### Tellurium-doped crystals that contain selenium: distance to the site's neighbours, substitution energy and change in volume per atom

For 7 tellurium-doped crystals that contain selenium, we calculated the distance to the site's neighbours, substitution energy and change in volume per atom with SevenNet-l3i5, using SevenNet 0.13.0. The results are collected in the table below.

| crystal | crystal structure | defect | mean distance to neighbours (Å) | substitution energy (eV) | change in volume (%) |
|---|---|---|---|---|---|
| Mg4P2Se | P4/mmm | Te-doped, cell of 28 atoms | 2.8011 | 1.348 | 2.689 |
| ZrTiSeC | R3m | Te-doped, cell of 28 atoms | 2.8309 | 1.562 | 1.963 |
| PdSe2 | Pa-3 | Te-doped, cell of 24 atoms | 2.6784 | -0.030 | 1.624 |
| YSe | rock salt | Te-doped, cell of 32 atoms | 3.0353 | 0.982 | 1.427 |
| Pd3Se4 | I4_1/amd | Te-doped, cell of 28 atoms | 2.7007 | -0.038 | 1.282 |
| BeSe | zinc blende | Te-doped, cell of 54 atoms | 2.4160 | 1.013 | 0.967 |
| GaCdSbSe | R3m | Te-doped, cell of 52 atoms | 2.8106 | -0.314 | 0.348 |

Te-doped Mg4P2Se has the largest change in volume per atom in the table, 2.689 %, and Te-doped GaCdSbSe the smallest, 0.348 %. In most cases, the crystal with the higher substitution energy also has the larger change in volume per atom. An example that does not fit is Te-doped BeSe, whose substitution energy (1.013 eV) is higher than that of Te-doped PdSe2 (-0.030 eV), although its change in volume per atom (0.967 %) is smaller than that of Te-doped PdSe2 (1.624 %).